**Crystals with the rock-salt structure: band gaps**

Below you'll find 9 crystals with the rock-salt structure with their band gaps. These are calculated values. The method was r2SCAN, run in VASP 6.6.1. Before these calculations, the structures were relaxed with PBEsol. Mean atomic mass needs no calculation here. The formula alone gives it.

| crystal | mean atomic mass (u) | band gap (eV) |
|---|---|---|
| ZrTe | 109.4 | 0.00 |
| MoN | 55.0 | 0.00 |
| SiSn | 73.4 | 0.00 |
| NaI | 74.9 | 4.54 |
| NaF | 21.0 | 7.13 |
| NaBr | 51.4 | 5.05 |
| YN | 51.5 | 0.55 |
| GdS | 94.7 | 0.00 |
| NaCl | 29.2 | 5.99 |

The series NaF 7.13 eV, NaCl 5.99 eV, NaBr 5.05 eV, NaI 4.54 eV changes only one element, down the periodic table. The band gap falls throughout. Crystals with a larger band gap mostly have a lower mean atomic mass. It is a tendency, not a strict rule. Against this, NaI has a larger band gap than MoN (4.54 eV against 0.00 eV). Its mean atomic mass, 74.9 u, is higher than that of MoN, 55.0 u.